Calculated ionisation energy, electron affinity and minimum direct gap for films that contain zinc

The 15 films that contain zinc in the table below are compared by their ionisation energy, electron affinity and minimum direct gap. Every entry is a calculated value, obtained with HSE06@PBE as implemented in GPAW 26.7.0. All structures entered the calculations already relaxed, the relaxation having been done with PBE.

| crystal | crystal structure | film | ionisation energy (eV) | electron affinity (eV) | minimum direct gap (eV) |
|---|---|---|---|---|---|
| K4ZnP2(11-20) | R-3m | 8.5 Å | 3.21 | 2.345 | 0.865 |
| LiZnN(110) | – | 10 Å, Li at the surface | 4.65 | 3.168 | 1.487 |
| MgZn2SeS2(100) | I-4m2 | 6.0 Å | 6.49 | 3.329 | 3.164 |
| Zn4CdSe4S(100) | Imm2 | 4.1 Å | 6.59 | 3.330 | 3.256 |
| MgZnCdTe3(11-20) | P3m1 | 6.8 Å | 5.87 | 3.352 | 2.520 |
| ZnCdHgTe3(010) | Imm2 | 4.6 Å | 5.67 | 3.404 | 2.264 |
| Zn2CdHgS4(11-20) | P3m1 | 4.0 Å | 6.77 | 3.612 | 3.155 |
| Zn2SeS(010) | Pmc2_1 | 13.7 Å | 6.41 | 3.767 | 2.639 |
| MgZnO2(10-10) | R-3m | 3.5 Å | 6.78 | 3.833 | 2.951 |
| ZnAs(010) | Pbca | 11.0 Å | 5.17 | 3.852 | 1.555 |
| ZnCd2SeS2(010) | Imm2 | 8.3 Å | 6.38 | 4.071 | 2.313 |
| ZnGeP2(110) | I-42d | 3.9 Å | 6.21 | 4.161 | 2.067 |
| ZnHgS2(11-20) | P3m1 | 8.0 Å | 6.63 | 4.245 | 2.383 |
| ZnO(110) | – | 10 Å, Zn at the surface | 7.50 | 4.805 | 2.699 |
| ZnSiP2(110) | I-42d | 5.7 Å | 5.95 | 5.019 | 0.931 |

The highest ionisation energy in the table belongs to ZnO(110) (7.50 eV), the lowest to K4ZnP2(11-20) (3.21 eV). There is a general tendency for the ionisation energy to be higher where the minimum direct gap is larger.

The trend fails for Zn4CdSe4S(100) against ZnO(110): Zn4CdSe4S(100) leads in minimum direct gap (3.256 eV against 2.699 eV), but its ionisation energy is lower (6.59 eV against 7.50 eV). MgZn2SeS2(100) and MgZnO2(10-10) form another exception: MgZn2SeS2(100) has the larger minimum direct gap (3.164 eV against 2.951 eV), yet its ionisation energy of 6.49 eV is lower than the 6.78 eV of MgZnO2(10-10). A mean ionisation energy of 5.12 eV is found for the 3 entries that contain phosphorus, compared with 6.24 eV for the rest.